**Point defects in crystals that contain nickel: defect formation energy and density of states near the Fermi level**

Each row of the table belongs to one of 12 point defects in crystals that contain nickel and gives defect formation energy and density of states near the Fermi level, calculated with PBEsol in VASP 6.6.1.

```
crystal	crystal structure	defect	defect formation energy (eV)	DOS within 0.4 eV of the Fermi level (states/eV per atom)
Al3Ni2Cu	P4mm	Cu-on-Al antisite (next to 8 Al, 1 Cu and 5 Ni), cell of 24 atoms	0.686	0.363
CoNiPt2	Cmmm	Pt vacancy (site 1 of 2), cell of 31 atoms	2.192	1.354
Ni4CuAuSn2	R-3m	Cu-on-Au antisite, cell of 32 atoms	-0.012	0.520
Ni3PtSi4	Amm2	Ni vacancy (11-fold site), cell of 31 atoms	1.865	0.295
ScNi2	cubic Laves	Ni-on-Sc antisite, cell of 24 atoms	-0.602	0.828
Fe6Co3Ni2Pd	Cmmm	Ni-on-Fe antisite (next to 4 Co, 4 Fe and 4 Ni), cell of 24 atoms	-0.177	0.993
Al5NiCu	R3m	Ni-on-Cu antisite, cell of 28 atoms	-0.587	0.401
Ni3IrSi4	Pm	Ir-on-Ni antisite (site 2 of 3), cell of 32 atoms	-0.286	0.278
Fe2Ni3Pt3	Pmm2	Pt-on-Fe antisite (site 2 of 2), cell of 32 atoms	0.484	0.969
Ni5Pt2IrSi8	Pm	Pt-on-Ni antisite (site 2 of 5), cell of 32 atoms	-0.271	0.260
MnNi2Si	Heusler	Ni vacancy, cell of 31 atoms	0.724	0.659
CoNiCu	I4mm	Ni-on-Co antisite, cell of 27 atoms	-0.101	1.037
```

Here, knowing the density of states near the Fermi level of a crystal says little about its defect formation energy. A mean density of states near the Fermi level of 1.128 states/eV per atom belongs to the 3 crystals that contain cobalt. For the remaining crystals it is 0.508 states/eV per atom. Looking at the density of states near the Fermi level alone, the range runs from 0.260 states/eV per atom for the Pt-on-Ni antisite in Ni5Pt2IrSi8 to 1.354 states/eV per atom for the Pt vacancy in CoNiPt2.

All defects here are neutral. Their energies refer to atoms exchanged with the pure elements.